### Table of formation energy and density of states near the Fermi level for crystals of space group Pmmn

The table below lists the formation energy and density of states near the Fermi level of 10 crystals of space group Pmmn, calculated with r2SCAN in VASP.

| crystal | formation energy (eV/atom) | DOS within 0.2 eV of the Fermi level (states/eV per atom) |
|---|---|---|
| ZrHfC2 | −1.1232 | 0.12 |
| TaNbN2 | −1.1009 | 0.40 |
| TaNbP2 | −0.6268 | 0.56 |
| NiPdSi2 | −0.3867 | 0.25 |
| Ta2SiC | −0.3327 | 0.47 |
| TaNi3 | −0.3307 | 0.59 |
| AgAu3 | −0.0471 | 0.31 |
| Cu3Ge | 0.0084 | 0.27 |
| Cu3Sn | 0.0281 | 0.26 |
| Cu3Pb | 0.1727 | 0.28 |

Of the crystals listed, Cu3Pb has the highest formation energy, at 0.1727 eV/atom, and ZrHfC2 has the lowest, at −1.1232 eV/atom. For the crystals listed, the formation energy varies without any clear dependence on the density of states near the Fermi level. Along Cu3Ge 0.0084 eV/atom, Cu3Sn 0.0281 eV/atom, Cu3Pb 0.1727 eV/atom, where a single element is exchanged for the one below it in the periodic table, every step brings an increase in formation energy.